This table covers 11 films that contain germanium. Its columns give the ionisation energy and minimum direct gap. The numbers come from r2SCAN+D3(BJ)-ATM calculations run in the unnamed plane-wave code.

```
crystal           crystal structure             film  ionisation energy (eV)  minimum direct gap (eV)
SiGeO4(100)                    Cmmm           12.3 Å                   8.422                    3.753
GeO2(110)                    rutile           12.5 Å                   8.268                    2.322
Al2SiGeO7(010)                   Cm           11.8 Å                   7.395                    3.804
Ca2Ge3O8(110)                  C2/m           15.4 Å                   7.021                    3.807
ThGeO4(001)                  I4_1/a            5.7 Å                   6.895                    4.429
SiGeN2O(001)                   P2_1            9.6 Å                   6.678                    3.438
CdGeAs2(110)                  I-42d           16.8 Å                   5.189                    0.866
Cu2GeS3(010)                     Cc           11.3 Å                   5.137                    0.745
SiGe4Sn(11-20)                 P3m1  4.1 Å, H-capped                   5.049                    2.309
MgGeN2(100)                  Pna2_1           11.0 Å                   4.985                    1.827
Si2GeSnC2(11-20)               P3m1            3.5 Å                   4.869                    1.149
```

Which crystal has the largest minimum direct gap? The answer is ThGeO4(001), with 4.429 eV. The smallest minimum direct gap is found for Cu2GeS3(010), with 0.745 eV. There is a tendency in the table. Crystals with a higher ionisation energy generally show a larger minimum direct gap. It holds for most crystals, but not necessarily for all.

Not every crystal follows this trend. Compare SiGeO4(100) with ThGeO4(001). SiGeO4(100) has the higher ionisation energy of the two, 8.422 eV against 6.895 eV. Yet its minimum direct gap is smaller, 3.753 eV against 4.429 eV. Compare Cu2GeS3(010) and SiGe4Sn(11-20). Their ionisation energy is almost the same, 5.137 eV and 5.049 eV. Their minimum direct gap is clearly different, 0.745 eV and 2.309 eV.